# Computed values of formation energy, minimum optical phonon frequency, lattice parameter a and maximum zone-centre phonon frequency without LO shift for crystals of space group Fmmm that contain tungsten

The table lists the formation energy, minimum optical phonon frequency, lattice parameter a and maximum zone-centre phonon frequency without LO shift of 12 crystals of space group Fmmm that contain tungsten, all calculated with PET-MAD-S 1.6 in UPET 0.3.1.

| crystal | formation energy (eV/atom) | min. optical phonon at Γ (cm⁻¹) | a (Å) | max. phonon at Γ, no LO shift (cm⁻¹) |
|---|---|---|---|---|
| ReW2 | 0.05 | 86.21 | 3.14 | 178 |
| WMo6 | 0.00 | 57.86 | 3.16 | 216 |
| TiW4 | -0.05 | 62.79 | 3.18 | 216 |
| NbW6 | -0.02 | 49.49 | 3.18 | 198 |
| NbW2Mo2 | -0.02 | 66.41 | 3.18 | 204 |
| Ti2W5 | -0.05 | 35.41 | 3.19 | 221 |
| TaW2 | -0.05 | 104.20 | 3.20 | 167 |
| Nb2W3 | -0.04 | 59.46 | 3.21 | 188 |
| Nb3W2 | -0.02 | 59.92 | 3.22 | 179 |
| W2MoSi6 | -0.36 | 150.09 | 4.53 | 442 |
| W3Mo2Si10 | -0.37 | 105.94 | 4.53 | 443 |
| VW2Si4Ge2 | -0.20 | 132.61 | 4.55 | 416 |

In most cases, a larger lattice parameter a went with a lower formation energy. One counterexample was Nb3W2, whose lattice parameter a of 3.22 Å was larger than that of TiW4, at 3.18 Å. Its formation energy, -0.02 eV/atom, was nevertheless higher than the -0.05 eV/atom found for TiW4. A pair with nearly equal lattice parameter a was W3Mo2Si10, at 4.53 Å, and VW2Si4Ge2, at 4.55 Å. The formation energy was -0.37 eV/atom for the first and -0.20 eV/atom for the second.